## Calculated transverse speed of sound, linear thermal expansion coefficient at 300 K and Poisson's ratio of crystals of space group Pm-3m that contain sulfur

For each of 11 crystals of space group Pm-3m that contain sulfur, the table records the transverse speed of sound, linear thermal expansion coefficient at 300 K and Poisson's ratio as calculated with PBEsol in Quantum ESPRESSO 7.5.

| crystal | transverse speed of sound (km/s) | linear thermal expansion at 300 K (×10⁻⁶/K) | Poisson's ratio |
|---|---|---|---|
| Y4SeS3 | 2.888 | 11.8 | 0.3086 |
| Y4Se3S | 2.542 | 12.9 | 0.3199 |
| Ba4SeS3 | 2.343 | 13.6 | 0.2636 |
| Sr4SeS3 | 2.884 | 13.9 | 0.2333 |
| Ca4SeS3 | 3.644 | 14.1 | 0.2230 |
| Ba4Se3S | 2.186 | 14.1 | 0.2626 |
| Ca4Se3S | 3.171 | 14.8 | 0.2307 |
| BaCa3S4 | 3.319 | 14.9 | 0.2422 |
| Ba4TeS3 | 2.250 | 15.3 | 0.2649 |
| Ca3MgS4 | 4.038 | 19.1 | 0.2249 |
| K8Se3S | 2.004 | 26.2 | 0.2893 |

On the whole, the transverse speed of sound is lower where the Poisson's ratio is higher. The tendency does not hold for Y4SeS3 and Ba4Se3S. With a Poisson's ratio of 0.3086, Y4SeS3 exceeds Ba4Se3S (0.2626), while its transverse speed of sound of 2.888 km/s is higher than the 2.186 km/s of Ba4Se3S. Y4Se3S and Ba4TeS3 also depart from the tendency: Y4Se3S has the higher Poisson's ratio (0.3199 against 0.2649), yet its transverse speed of sound of 2.542 km/s is higher than the 2.250 km/s of Ba4TeS3. The transverse speed of sound is highest for Ca3MgS4 and lowest for K8Se3S, the two values being 4.038 km/s and 2.004 km/s.